Here are 8 crystals of space group Pmmm that contain aluminium. The formation energy and lattice parameter a in each row come from PBE calculations run in Quantum ESPRESSO 7.5.

```json
[
  {"crystal": "Ti4Al7Rh", "formation energy (eV/atom)": -0.488, "a (Å)": 3.90},
  {"crystal": "Ti4Al7Co", "formation energy (eV/atom)": -0.405, "a (Å)": 3.89},
  {"crystal": "TiTa2NbAl12", "formation energy (eV/atom)": -0.369, "a (Å)": 3.85},
  {"crystal": "ZnAlCuAs2", "formation energy (eV/atom)": 0.154, "a (Å)": 3.71},
  {"crystal": "Al2AsP", "formation energy (eV/atom)": -0.271, "a (Å)": 3.64},
  {"crystal": "ZnAlCuP2", "formation energy (eV/atom)": 0.099, "a (Å)": 3.56},
  {"crystal": "ZnAlCuSb2", "formation energy (eV/atom)": 0.227, "a (Å)": 3.17},
  {"crystal": "ZnAlCuBi2", "formation energy (eV/atom)": 0.287, "a (Å)": 3.10}
]
```

The lattice parameter a ranges from 3.10 Å for ZnAlCuBi2 up to 3.90 Å for Ti4Al7Rh. Crystals with a higher formation energy mostly have a smaller lattice parameter a.

Compare ZnAlCuAs2 and Al2AsP. The formation energy of ZnAlCuAs2 is higher, 0.154 eV/atom against -0.271 eV/atom, but its lattice parameter a is larger: 3.71 Å against 3.64 Å. Split the table: 3 crystals contain titanium. Their mean lattice parameter a is 3.88 Å, against 3.44 Å for the rest.